Using VASP and PBEsol, the maximum atomic spin moment and substitution energy were calculated for 10 copper-doped crystals. The results are tabulated below.

| crystal | crystal structure | defect | max. spin moment of an atom (μB) | substitution energy (eV) |
|---|---|---|---|---|
| FeAu7 | I4/mmm | Cu-doped, cell of 32 atoms | 3.08 | -0.935 |
| CrAgSe2 | R3m | Cu-doped, cell of 28 atoms | 2.94 | 0.110 |
| FeIr4 | I4/m | Cu-doped, cell of 30 atoms | 2.38 | 0.581 |
| ZnGeO3 | R3c | Cu-doped, cell of 40 atoms | 0.61 | 2.409 |
| ZnSnO3 | R-3 | Cu-doped, cell of 40 atoms | 0.62 | 2.455 |
| MgZn4CdO6 | Pmm2 | Cu-doped, cell of 24 atoms | 0.56 | 2.478 |
| MgZnO2 | P3m1 | Cu-doped, cell of 32 atoms | 0.57 | 2.593 |
| Sr3CrN3 | P6_3/m | Cu-doped, cell of 28 atoms | 0.06 | 2.903 |
| MgO | rock salt | Cu-doped, cell of 32 atoms | 0.60 | 5.086 |
| MgZn2O3 | Cm | Cu-doped, cell of 36 atoms | 0.58 | 5.130 |

Crystals with a higher substitution energy tend to have a smaller maximum atomic spin moment, although the trend is not without exceptions. A case that does not fit is the comparison of Cu-doped MgO (substitution energy 5.086 eV, maximum atomic spin moment 0.60 μB) with Cu-doped MgZn4CdO6 (substitution energy 2.478 eV, maximum atomic spin moment 0.56 μB), where the higher substitution energy is accompanied by a larger maximum atomic spin moment. Splitting the table by whether the crystals contain oxygen gives mean substitution energies of 3.359 eV for those 6 and 0.665 eV for the rest. The defect energies are for neutral defects, with atoms exchanged with the pure elements.